Table of density of states near the Fermi level and work function for films with (001) faces

I calculated the density of states near the Fermi level and work function of 10 films with (001) faces with PBEsol in GPAW, and the table below lists the results. The crystal structures were relaxed beforehand with PBE, not with the method used here.

```
crystal,crystal structure,film,DOS within 0.2 eV of the Fermi level (states/eV per atom),work function (eV)
Pd3Ir2(001),–,"10 Å, Ir at the surface",1.65,5.80
PtSi(001),Pnma,6.0 Å,0.53,4.78
Zr3Ti2Si10(001),–,"9 Å, Ti at the surface",0.42,4.65
HfTa2C3(001),Immm,4.8 Å,0.67,4.37
LuScSb2(001),–,"12 Å, Lu at the surface",0.20,4.26
TiTaSi4(001),–,"9 Å, Ta at the surface",0.69,4.25
HfC(001),rock salt,20.9 Å,0.12,4.18
TiSiGe(001),C2/c,8.7 Å,0.77,3.91
TaNb2C3(001),I4/mmm,6.7 Å,0.38,3.57
TiMo(001),P2_1/m,10.1 Å,1.32,3.48
```

As far as I can tell, the density of states near the Fermi level and the work function vary independently in this table. The largest work function here belongs to Pd3Ir2(001), at 5.80 eV. At the other end is TiMo(001), with 3.48 eV.